The following table contains calculated values of the density and volume per atom for 15 crystals of three elements. The calculations were performed in CP2K 2026.2 with PBEsol. The mean atomic mass listed in the table is obtained from the formula and not from the calculations.

| crystal | mean atomic mass (u) | density (g/cm³) | volume per atom (Å³) |
|---|---|---|---|
| WMo3N4 (P-6m2) | 66.0 | 11.0 | 9.97 |
| Nb7MoN8 (Pmmm) | 53.6 | 8.4 | 10.58 |
| NbInO4 (Pban) | 45.3 | 6.5 | 11.52 |
| TaNb3O8 (Pmmm) | 49.0 | 7.0 | 11.70 |
| Zr3HfN4 (P-6m2) | 63.5 | 8.9 | 11.82 |
| Hf3SnO8 (P2) | 65.2 | 9.0 | 11.99 |
| SrHfO3 (Pnma) | 62.8 | 7.7 | 13.46 |
| ZrHfO4 (I-4m2) | 55.6 | 6.6 | 13.92 |
| SiPb2N4 (Pm) | 71.2 | 8.0 | 14.76 |
| VCoSn (half-Heusler) | 76.2 | 7.9 | 16.11 |
| PdSeS (Pca2_1) | 72.5 | 6.2 | 19.42 |
| CaTi2S4 (spinel) | 37.7 | 2.9 | 21.39 |
| Al2In3P5 (I-4m2) | 55.3 | 3.9 | 23.63 |
| LaCeCl6 (P-6) | 61.5 | 4.0 | 25.66 |
| CaY2Se4 (spinel) | 76.3 | 4.2 | 30.22 |

The largest volume per atom in the table belongs to CaY2Se4 (30.22 Å³). The smallest belongs to WMo3N4 (9.97 Å³). As a rule, though not without exceptions, the crystals with the larger volume per atom are those with the lower density. One exception is SiPb2N4, compared with NbInO4. Although the volume per atom of SiPb2N4 is larger (14.76 Å³ against 11.52 Å³), its density (8.0 g/cm³) is higher than that of NbInO4 (6.5 g/cm³). SiPb2N4 is denser than NbInO4 although it has the larger volume per atom. The reason is that its atoms are heavier on average, with a mean atomic mass of 71.2 u against 45.3 u.